# Longitudinal speed of sound, mean nearest-neighbour distance and transverse speed of sound in a set of crystals that contain iron

The table below lists the longitudinal speed of sound, mean nearest-neighbour distance and transverse speed of sound of 10 crystals that contain iron, all calculated with EAM in LAMMPS 22 Jul 2025.

| crystal | structure | longitudinal speed of sound (km/s) | mean nearest-neighbour distance (Å) | transverse speed of sound (km/s) |
|---|---|---|---|---|
| FeNiPt2 | Pmmm | 4.2 | 2.60 | 1.8 |
| Fe3Ni4Pd4Pt | Pmm2 | 4.7 | 2.55 | 2.2 |
| Fe3CoNiPt | Amm2 | 4.3 | 2.50 | 1.9 |
| Fe3CoPt3 | Cm | 3.6 | 2.51 | 1.5 |
| Fe2CoNi4Pd | Pmmm | 5.0 | 2.51 | 2.5 |
| FeCoPd4 | Cm | 4.8 | 2.62 | 2.2 |
| FeCo2Ni | Cmmm | 5.2 | 2.51 | 2.6 |
| FePd3 | C2/m | 4.9 | 2.67 | 2.2 |
| FePt2Mo | P4/mmm | 4.1 | 2.66 | 1.8 |
| FeCo2Ni4Pt | P4mm | 4.9 | 2.49 | 2.4 |

Crystals with a higher longitudinal speed of sound mostly have a higher transverse speed of sound as well.